# Calculated volume per atom and Fermi velocity of crystals that contain titanium

Here we compare 17 crystals that contain titanium by their volume per atom and Fermi velocity. The values are not measured but calculated, with RPBE in VASP 6.6.1.

```json
[
  {"crystal": "TiMoN", "structure": "R3m", "volume per atom (Å³)": 12.5, "mean Fermi velocity (×10⁵ m/s)": 3.60},
  {"crystal": "Ti2PN", "structure": "R-3m", "volume per atom (Å³)": 12.6, "mean Fermi velocity (×10⁵ m/s)": 2.78},
  {"crystal": "TiH2", "structure": "I4/mmm", "volume per atom (Å³)": 7.3, "mean Fermi velocity (×10⁵ m/s)": 2.24},
  {"crystal": "Ti2MnRh", "structure": "P4/mmm", "volume per atom (Å³)": 14.3, "mean Fermi velocity (×10⁵ m/s)": 3.06},
  {"crystal": "TiSi2", "structure": "Immm", "volume per atom (Å³)": 14.4, "mean Fermi velocity (×10⁵ m/s)": 6.04},
  {"crystal": "Ti2MnIr", "structure": "P4/mmm", "volume per atom (Å³)": 14.3, "mean Fermi velocity (×10⁵ m/s)": 3.42},
  {"crystal": "TiTaC", "structure": "P3m1", "volume per atom (Å³)": 13.8, "mean Fermi velocity (×10⁵ m/s)": 2.60},
  {"crystal": "TiAlW", "structure": "P-6m2", "volume per atom (Å³)": 16.3, "mean Fermi velocity (×10⁵ m/s)": 4.83},
  {"crystal": "TiTaN", "structure": "P3m1", "volume per atom (Å³)": 13.2, "mean Fermi velocity (×10⁵ m/s)": 3.75},
  {"crystal": "TiGe2", "structure": "Immm", "volume per atom (Å³)": 16.8, "mean Fermi velocity (×10⁵ m/s)": 5.49},
  {"crystal": "TiAl2", "structure": "I4/mmm", "volume per atom (Å³)": 16.6, "mean Fermi velocity (×10⁵ m/s)": 5.13},
  {"crystal": "TiAl", "structure": "P4/mmm", "volume per atom (Å³)": 16.6, "mean Fermi velocity (×10⁵ m/s)": 3.67},
  {"crystal": "TiMoC", "structure": "R3m", "volume per atom (Å³)": 13.0, "mean Fermi velocity (×10⁵ m/s)": 2.53},
  {"crystal": "TiNbN", "structure": "P3m1", "volume per atom (Å³)": 13.3, "mean Fermi velocity (×10⁵ m/s)": 2.91},
  {"crystal": "TiN", "structure": "rock salt", "volume per atom (Å³)": 9.8, "mean Fermi velocity (×10⁵ m/s)": 6.84},
  {"crystal": "TiCu", "structure": "P4/nmm", "volume per atom (Å³)": 14.9, "mean Fermi velocity (×10⁵ m/s)": 3.54},
  {"crystal": "TiMoGe", "structure": "R3m", "volume per atom (Å³)": 17.1, "mean Fermi velocity (×10⁵ m/s)": 1.78}
]
```

Knowing the Fermi velocity of a crystal in this table tells us little about its volume per atom.